**Calculated change in volume per atom and gap between filled and empty levels of point defects in crystals that contain oxygen**

Using r2SCAN+D3(BJ)-ATM in the unnamed code, change in volume per atom and gap between filled and empty levels were calculated for 8 point defects in crystals that contain oxygen, and the table gives the results.

```
crystal    crystal structure                      defect  change in volume (%)  gap between filled and empty levels (eV)
InAgO2                  R-3m  Zn-doped, cell of 28 atoms                  -2.5                                     0.000
SnO2                  rutile                    6.25% Pd                  -0.7                                     1.960
ZnAg2SiO4                 Pc  Cu-doped, cell of 32 atoms                  -0.4                                     0.726
CaMoO4                I4_1/a  Ta-doped, cell of 48 atoms                   0.0                                     0.000
ScTaO4                  Pnc2  Hf-doped, cell of 24 atoms                   0.4                                     0.000
Mg5ZnO6                 Amm2  In-doped, cell of 48 atoms                   2.4                                     0.000
Ba2LaTaO6                R-3   P-doped, cell of 30 atoms                   3.8                                     0.264
CaWO4                 I4_1/a  Ba-doped, cell of 24 atoms                   7.3                                     4.721
```

The change in volume per atom does not follow the gap between filled and empty levels in any clear way across these crystals.